For 8 point defects in crystals that contain carbon, the table gives the distance to the site's neighbours, substitution energy and change in volume per atom as calculated with PBEsol. The calculations were run in GPAW 26.7.0.

| crystal | crystal structure | defect | mean distance to neighbours (Å) | substitution energy (eV) | change in volume (%) |
|---|---|---|---|---|---|
| Sn2PbC3 | P3m1 | Al-doped, cell of 24 atoms | 2.0660 | −0.5 | −1.99 |
| Zr4Al2CS | P-3m1 | P-doped, cell of 32 atoms | 2.4617 | −0.4 | 2.29 |
| LiC | Immm | Na-doped, cell of 32 atoms | 2.5025 | 0.8 | 3.38 |
| TiSi4C5 | Cm | P-doped, cell of 30 atoms | 1.8140 | 0.9 | −0.74 |
| ZrTiC2 | R-3m | Sc-doped, cell of 28 atoms | 2.2663 | 1.0 | 1.38 |
| TaC | rock salt | P-doped, cell of 32 atoms | 2.4088 | 1.8 | 2.91 |
| HfMoC | P31m | Si-doped, cell of 27 atoms | 2.6160 | 2.5 | 3.53 |
| SiC3 | P3m1 | In-doped, cell of 36 atoms | 2.0323 | 5.5 | 2.67 |

The distance to the site's neighbours mostly follows the change in volume per atom, so that a larger change in volume per atom tends to come with a larger distance to the site's neighbours. This does not hold for In-doped SiC3 and Sc-doped ZrTiC2. Although In-doped SiC3 has the larger change in volume per atom of the two (2.67 % against 1.38 %), its distance to the site's neighbours is smaller, at 2.0323 Å against 2.2663 Å. Defect energies in this workflow are for neutral defects, where atoms are exchanged with the pure elements.